Calculated formation energy, minimum direct gap and volume per atom of crystals that contain silver

We collect here the formation energy, minimum direct gap and volume per atom of 13 crystals that contain silver. Each value was computed with PBE+D3 using SIESTA.

| crystal | structure | formation energy (eV/atom) | minimum direct gap (eV) | volume per atom (Å³) |
|---|---|---|---|---|
| Ag2BrCl | P4/nmm | -0.56 | 2.32 | 22.65 |
| Ag2IBr | P4/nmm | -0.48 | 2.62 | 26.30 |
| Ag3SbO3 | R3c | -0.50 | 1.97 | 15.28 |
| InAgI4 | P2/m | -0.75 | 0.78 | 36.19 |
| InAgP2O6 | C2 | -1.53 | 1.59 | 12.82 |
| Ag3PO3 | R3c | -0.82 | 1.46 | 13.82 |
| BaAg2S2 | P-3m1 | -1.04 | 1.11 | 23.93 |
| LiAgF2 | R-3m | -2.05 | 2.96 | 12.31 |
| LiAgF2 | Pmn2_1 | -2.03 | 1.76 | 13.38 |
| AgP2 | P2_1/c | -0.03 | 0.73 | 18.95 |
| InAgTeS | I2_12_12_1 | -0.37 | 0.36 | 28.62 |
| LiAgO | I4/mmm | -1.08 | 1.72 | 13.33 |
| Na2Ag2TeSe | P4mm | -0.60 | 0.27 | 23.40 |

Where the volume per atom is larger, the formation energy is usually higher as well. InAgI4 runs against this tendency when compared with AgP2. Its volume per atom is larger, with 36.19 Å³ as opposed to 18.95 Å³. Its formation energy, however, is lower, with -0.75 eV/atom as opposed to -0.03 eV/atom. The tendency also fails for BaAg2S2 and Ag3SbO3. Of the two, BaAg2S2 has the larger volume per atom, at 23.93 Å³, while Ag3SbO3 has 15.28 Å³. The formation energy of BaAg2S2, at -1.04 eV/atom, is lower than that of Ag3SbO3, at -0.50 eV/atom. LiAgF2 (Pmn2_1) and LiAgO have nearly the same volume per atom, 13.38 Å³ and 13.33 Å³. Their formation energies differ clearly, at -2.03 eV/atom and -1.08 eV/atom. At 36.19 Å³, the volume per atom of InAgI4 is the largest in the set. At 12.31 Å³, that of LiAgF2 (R-3m) is the smallest.